Crystals that contain germanium: calculated volume per atom, density and density of states near the Fermi level

For 8 crystals that contain germanium, the table reports volume per atom, density and density of states near the Fermi level as obtained from calculations with SG4. These calculations were carried out in VASP 6.6.1. The column of mean atomic masses is derived from the formulas, not from the calculations.

| crystal | structure | mean atomic mass (u) | volume per atom (Å³) | density (g/cm³) | DOS within 0.2 eV of the Fermi level (states/eV per atom) |
|---|---|---|---|---|---|
| BaGe2 | CdI2 type | 94 | 26.685 | 5.862 | 0.19 |
| ZrTaV2Ge2 | P4mm | 87 | 15.660 | 9.178 | 0.43 |
| HfTaV2Ge2 | P4mm | 101 | 15.484 | 10.842 | 0.40 |
| NbRuGe | P-6m2 | 89 | 15.075 | 9.789 | 0.50 |
| TiTaV2Ge2 | P4mm | 79 | 14.818 | 8.889 | 0.45 |
| TaV2MoGe2 | P4mm | 87 | 14.636 | 9.909 | 0.75 |
| GeB | Iba2 | 42 | 12.699 | 5.455 | 0.15 |
| BaGeO3 | cubic perovskite | 52 | 11.912 | 7.191 | 0.18 |

- Across the table, the density is highest for HfTaV2Ge2 and lowest for GeB. The two values are 10.842 g/cm³ and 5.455 g/cm³.
- Crystals with a higher density of states near the Fermi level tend to have a higher density.
- NbRuGe runs against this tendency when compared with HfTaV2Ge2. Its density of states near the Fermi level is higher, with 0.50 states/eV per atom as opposed to 0.40 states/eV per atom. Its density, however, is lower, with 9.789 g/cm³ as opposed to 10.842 g/cm³.
- The series TiTaV2Ge2 8.889 g/cm³, ZrTaV2Ge2 9.178 g/cm³, HfTaV2Ge2 10.842 g/cm³ differs only in one element, taken from successive rows of one group. Along it, the density increases at each step.